Table of elastic constant C33 and maximum zone-centre phonon frequency without LO shift for crystals that contain lanthanum

The data set covers 13 crystals that contain lanthanum. For each crystal it gives elastic constant C33 and maximum zone-centre phonon frequency without LO shift, calculated with PET-OMat-S using UPET 0.3.1.

```
crystal    structure  C33 (GPa)  max. phonon at Γ, no LO shift (cm⁻¹)
La2NiGeO6     P4/mmm     303.85                                   689
La2AlGaO6     P4/mmm     309.47                                   665
LaCoPdSi2      I-4m2     167.96                                   341
LaAl2Ga2       P-3m1      93.78                                   260
LaMn4Ga8      I4/mmm     161.75                                   257
LaZn2Re       P4/mmm     144.32                                   249
LaMn4In8      I4/mmm     282.79                                   231
LaCoAgGe2      I-4m2     135.70                                   218
LaCu3Sn2      P6/mmm     136.45                                   213
LaOs3Pb2      P6/mmm     235.97                                   188
LaZnAuAs2       P3m1      91.09                                   184
LaGePb         P-6m2      76.76                                   152
La2ZnPt       P4/mmm      66.53                                   117
```

The elastic constant C33 ranges from 66.53 GPa for La2ZnPt to 309.47 GPa for La2AlGaO6. The maximum zone-centre phonon frequencies without LO shift mostly follow the elastic constants C33. A crystal with a higher elastic constant C33 usually has a higher maximum zone-centre phonon frequency without LO shift. LaOs3Pb2 and LaAl2Ga2 are one exception to this. The elastic constant C33 of LaOs3Pb2 is higher (235.97 GPa against 93.78 GPa). Its maximum zone-centre phonon frequency without LO shift is lower (188 cm⁻¹ against 260 cm⁻¹). For the 3 crystals that contain zinc, the elastic constant C33 averages 100.65 GPa. For all others it averages 190.45 GPa.